This data set lists the density and volume per atom of 9 crystals with the rock-salt structure that contain selenium, all calculated with LAK in VASP 6.6.1.

```
crystal  density (g/cm³)  volume per atom (Å³)
CaSe               3.687                 26.81
MgSe               4.132                 20.75
SrSe               4.376                 31.61
SnSe               5.590                 29.36
YSe                5.627                 24.77
SbSe               5.886                 28.32
PbSe               7.575                 31.37
BiSe               7.751                 30.84
PtSe              12.011                 18.94
```

There is no evident connection between the volume per atom and the density of the crystals listed here. Throughout this data set, density is obtained by dividing the mean atomic mass in u by the volume per atom in Å³ and multiplying by 1.6605, which yields g/cm³. The density follows no single direction through the series MgSe 4.132 g/cm³, CaSe 3.687 g/cm³, SrSe 4.376 g/cm³, in which only one element changes, going down its group.